Gap between filled and empty levels and defect formation energy of point defects in crystals that contain magnesium

Below are 16 point defects in crystals that contain magnesium. Their gap between filled and empty levels and defect formation energy were calculated with PBEsol. The program was VASP.

| crystal | crystal structure | defect | gap between filled and empty levels (eV) | defect formation energy (eV) |
|---|---|---|---|---|
| MgZn2O3 | I-4m2 | Zn vacancy, cell of 29 atoms | 0.000 | 5.85 |
| Mg3AsP | Pmm2 | As vacancy, cell of 29 atoms | 0.000 | 3.14 |
| CaMgO4 | P2_1/c | Mg vacancy, cell of 23 atoms | 0.000 | 7.40 |
| Mg3TeC | Pm-3m | H interstitial, cell of 36 atoms | 0.000 | 0.60 |
| MgTiB2O6 | R-3 | B vacancy, cell of 39 atoms | 0.000 | 10.43 |
| MgGaInO4 | R3m | H interstitial, cell of 29 atoms | 0.000 | 1.32 |
| Ba3MgNb2O9 | P-3m1 | Ba vacancy (site 1 of 2), cell of 29 atoms | 0.000 | 9.36 |
| MgGeN2 | P3m1 | N vacancy (next to 3 Ge and 1 Mg), +2% biaxial strain in the (0001) plane, cell of 35 atoms | 0.000 | 2.32 |
| MgNiO3 | R-3 | Mg-on-Ni antisite, cell of 40 atoms | 0.000 | −1.06 |
| KMgF3 | cubic perovskite | Mg vacancy, cell of 39 atoms | 0.000 | 12.93 |
| CaMgZn4As4 | P2/m | Cu interstitial, cell of 31 atoms | 0.000 | 1.39 |
| MgZnCdO3 | P3m1 | Zn-on-Mg antisite (site 2 of 2), cell of 36 atoms | 0.185 | 2.41 |
| Mg2SeS | C2/m | Se vacancy, −2.4% biaxial strain in the (11-20) plane, cell of 71 atoms | 0.954 | 3.60 |
| SrMg2CS | P3m1 | S vacancy, cell of 29 atoms | 1.036 | 4.05 |
| MgZnO2 | P3m1 | Zn-on-Mg antisite (site 2 of 2), cell of 32 atoms | 1.450 | 2.40 |
| Mg4ZnO5 | C2/m | Zn-on-Mg antisite (site 2 of 2), cell of 30 atoms | 3.196 | 2.86 |

The defect formation energy ranges from −1.06 eV for the Mg-on-Ni antisite in MgNiO3 to 12.93 eV for the Mg vacancy in KMgF3. There is no clear link between the gap between filled and empty levels and the defect formation energy in this set.

The defects are neutral. Their energies are for atoms exchanged with the pure elements.